### Table of maximum gap near the Fermi level and maximum atomic spin moment for point defects in crystals that contain lanthanum

For 6 point defects in crystals that contain lanthanum, the maximum gap near the Fermi level and maximum atomic spin moment were calculated with HSEsol using VASP. The values are given below. Structural relaxation was done separately with PBEsol, and the relaxed structures were used as input.

```
crystal     crystal structure                                      defect  max. gap near the Fermi level (eV)  max. spin moment of an atom (μB)
LaYO3                   P-3m1                                    16.7% Ba                                5.22                               0.2
Ba2LaSbO6                 R-3                  Mg-doped, cell of 40 atoms                                4.75                               0.1
LaYTa2O8                   P2           Ta interstitial, cell of 25 atoms                                2.96                               0.4
La2Si3N4O3            P-42_1m                                     16.7% B                                2.85                               0.2
La3Al3N2O6                 Cm  Al vacancy (3-fold site), cell of 27 atoms                                2.46                               0.3
LaSc2RuO6                  R3                                      25% Zr                                1.49                               0.9
```

The largest maximum atomic spin moment in the table is found for LaSc2RuO6 with 25% Zr (0.9 μB), and the smallest maximum atomic spin moment for Mg-doped Ba2LaSbO6 (0.1 μB). A larger maximum atomic spin moment mostly goes together with a smaller maximum gap near the Fermi level in this table. Exceptions exist, such as LaYO3 with 16.7% Ba compared with Mg-doped Ba2LaSbO6. The maximum atomic spin moment of LaYO3 with 16.7% Ba (0.2 μB) is larger than that of Mg-doped Ba2LaSbO6 (0.1 μB), but its maximum gap near the Fermi level (5.22 eV) is larger than 4.75 eV.